Calculation record: volume per atom and Debye temperature of crystals that contain sulfur

For 12 crystals that contain sulfur, the volume per atom and Debye temperature were calculated with PET-OMAD-S+D3(BJ), using UPET, and are listed below.

```
crystal      structure  volume per atom (Å³)  elastic Debye temperature (K)
Cd6TeSe3S2        P3m1                  27.0                          175.7
Cd2SeS           P-4m2                  25.6                          182.9
Cd4SeS3          P-43m                  24.8                          193.3
Zn3Te2S           P3m1                  24.1                          247.9
MgZn5Te3S3        P3m1                  23.3                          257.4
Si3GeSe4S4          P1                  22.1                          258.1
Mg3Zn2Cd3S8         Pm                  21.8                          265.3
Zn6TeSe3S2        P3m1                  21.5                          276.7
Sr4SeS3          Pm-3m                  26.4                          314.8
BaHfS3            P4mm                  23.5                          331.5
MgZn5S6           Pmm2                  19.2                          339.5
GaBiSO6           P312                  11.1                          489.6
```

In most cases, a larger volume per atom goes with a lower Debye temperature. The tendency does not hold for Sr4SeS3 compared with MgZn5Te3S3. Although the volume per atom of Sr4SeS3 is larger, at 26.4 Å³ against 23.3 Å³, its Debye temperature of 314.8 K is higher than the 257.4 K of MgZn5Te3S3. Cd6TeSe3S2 shows the largest volume per atom in the table, 27.0 Å³. The smallest volume per atom, 11.1 Å³, belongs to GaBiSO6. Splitting the table gives 6 crystals that contain selenium, with a mean volume per atom of 24.6 Å³. The other crystals average 20.5 Å³.